Crystals that contain silicon: volume per atom and Fermi velocity

Volume per atom and Fermi velocity of 8 crystals that contain silicon, from r2SCAN+SOC calculations in the unnamed plane-wave code. Mean atomic mass comes from the formula alone.

```
crystal           volume per atom (Å³)  mean atomic mass (u)  mean Fermi velocity (×10⁵ m/s)
MoSiC2 (P3m1)                     11.6                 37.01                           3.648
MoSiC2 (R3m)                      11.6                 37.01                           3.139
Cu3Si (I4/mmm)                    11.6                 54.68                           9.453
BaSi2 (P6/mmm)                    25.0                 64.50                           5.855
PdRuSi2 (P4/mmm)                  13.2                 65.91                           5.522
WMoSiN (Pmm2)                     12.8                 80.47                           3.844
PdIrSi2 (P4/mmm)                  13.6                 88.70                           4.961
AuSi (NiAs type)                  17.7                112.53                           8.529
```

3 crystals contain molybdenum. Their mean volume per atom is 12.0 Å³, that of the others 16.2 Å³. Mean atomic mass and volume per atom tend to rise together in this table. WMoSiN and BaSi2 go against this. WMoSiN has the higher mean atomic mass (80.47 u against 64.50 u) but a smaller volume per atom (12.8 Å³ against 25.0 Å³).